## Computed maximum gap near the Fermi level and distance to the site's neighbours of tantalum-doped crystals

The following table summarizes calculated maximum gap near the Fermi level and distance to the site's neighbours for 16 tantalum-doped crystals. The calculations employed r2SCAN+D3(BJ) as implemented in the unnamed plane-wave code.

```
crystal    crystal structure                      defect  max. gap near the Fermi level (eV)  mean distance to neighbours (Å)
Mo4Se5S3                  Cm  Ta-doped, cell of 24 atoms                                 0.5                             2.52
HfSe2              CdI2 type  Ta-doped, cell of 27 atoms                                 0.5                             2.60
W4Te3S5                   Cm  Ta-doped, cell of 24 atoms                                 0.7                             2.50
SrZrO3                  Pnma  Ta-doped, cell of 40 atoms                                 4.1                             2.01
TiSnSe2S2               P3m1  Ta-doped, cell of 24 atoms                                 0.3                             2.54
Ba2ZrO4               I4/mmm  Ta-doped, cell of 35 atoms                                 3.4                             2.02
LuVO4                 I4_1/a  Ta-doped, cell of 24 atoms                                 3.0                             1.86
NbS3                     P-1  Ta-doped, cell of 32 atoms                                 0.5                             2.54
HfNb3O6                  R-3  Ta-doped, cell of 40 atoms                                 0.9                             2.01
InSe                P6_3/mmc  Ta-doped, cell of 32 atoms                                 0.3                             2.58
Ge                   diamond  Ta-doped, cell of 32 atoms                                 0.4                             2.52
Mg3Nb6O11              P-3m1  Ta-doped, cell of 40 atoms                                 0.4                             2.11
NbGaO4                  P2/c  Ta-doped, cell of 48 atoms                                 3.6                             1.99
Sr2TiO4               I4/mmm  Ta-doped, cell of 63 atoms                                 2.6                             1.97
Ba3Nb2O8                R-3m  Ta-doped, cell of 26 atoms                                 5.3                             1.85
CaTiO3                  Pnma  Ta-doped, cell of 40 atoms                                 3.0                             1.97
```

With some exceptions, the crystals with a larger maximum gap near the Fermi level show a smaller distance to the site's neighbours. One departure from the trend concerns Ta-doped SrZrO3 and Ta-doped LuVO4: the maximum gap near the Fermi level of Ta-doped SrZrO3 is larger (4.1 eV versus 3.0 eV), yet its distance to the site's neighbours (2.01 Å) is larger than that of Ta-doped LuVO4 (1.86 Å). Averaged over the 9 crystals that contain oxygen, the distance to the site's neighbours is 1.98 Å. The other crystals average 2.54 Å.